**Films that contain zinc: electron affinity and ionisation energy**

For 7 films that contain zinc, the electron affinity and ionisation energy below were calculated with PBEsol using SIESTA. The crystal structures were relaxed beforehand with r2SCAN.

| crystal | crystal structure | film | electron affinity (eV) | ionisation energy (eV) |
|---|---|---|---|---|
| Mg4ZnO5(100) | C2/m | 8.6 Å | 4.0 | 4.069 |
| MgZn4O5(110) | I4/mmm | 4.3 Å | 3.4 | 4.783 |
| Zn2CdHg2Te5(010) | Imm2 | 6.7 Å | 3.6 | 4.968 |
| Zn4HgTe5(11-20) | R3m | 6.5 Å | 3.5 | 5.243 |
| MgZnO2(11-20) | R3m | 8.1 Å | 3.3 | 5.369 |
| ZnS(11-20) | wurtzite | 7.7 Å | 3.2 | 6.298 |
| BaZnF4(010) | Cmc2_1 | 7.3 Å | 2.3 | 7.240 |

Of these crystals, BaZnF4(010) has the highest ionisation energy, at 7.240 eV, and Mg4ZnO5(100) the lowest ionisation energy, at 4.069 eV. Crystals with a larger electron affinity mostly have a lower ionisation energy. The tendency fails for Zn2CdHg2Te5(010) compared with MgZn4O5(110): electron affinity 3.6 eV against 3.4 eV, yet ionisation energy 4.968 eV against 4.783 eV, so its ionisation energy is higher despite its larger electron affinity.